## Films with (010) faces compared by density of states near the Fermi level and net spin moment per atom

Take 6 films with (010) faces. Their density of states near the Fermi level and net spin moment per atom were worked out with r2SCAN in the unnamed plane-wave code, and that is what the table shows. All crystal structures had been relaxed with PBEsol before these calculations were run.

| crystal | crystal structure | film | DOS within 0.2 eV of the Fermi level (states/eV per atom) | net moment per atom (μB) |
|---|---|---|---|---|
| FeNiB(010) | Ima2 | 10.0 Å | 0.460 | 0.916 |
| CoNiB(010) | Ima2 | 4.9 Å | 0.655 | 0.458 |
| Fe3Co2Ni5B10(010) | – | 7 Å, Co at the surface | 0.442 | 0.327 |
| MnCoP(010) | Pnma | 3.4 Å | 0.725 | 1.597 |
| Hf2V2SeO7(010) | – | 13 Å, Se at the surface | 0.264 | 0.183 |
| Ti3CrN4(010) | C2/m | 5.9 Å | 0.383 | 0.379 |

MnCoP(010) comes out with the highest density of states near the Fermi level in the table, 0.725 states/eV per atom, while Hf2V2SeO7(010) has the lowest, 0.264 states/eV per atom. Looking across the table, a higher density of states near the Fermi level tends to come with a larger net spin moment per atom. The tendency does not hold for every pair. CoNiB(010) has the higher density of states near the Fermi level (0.655 states/eV per atom against 0.460 states/eV per atom for FeNiB(010)), yet its net spin moment per atom of 0.458 μB is smaller than that of FeNiB(010), at 0.916 μB. The 3 crystals that contain cobalt have a mean density of states near the Fermi level of 0.607 states/eV per atom, while the others average 0.369 states/eV per atom.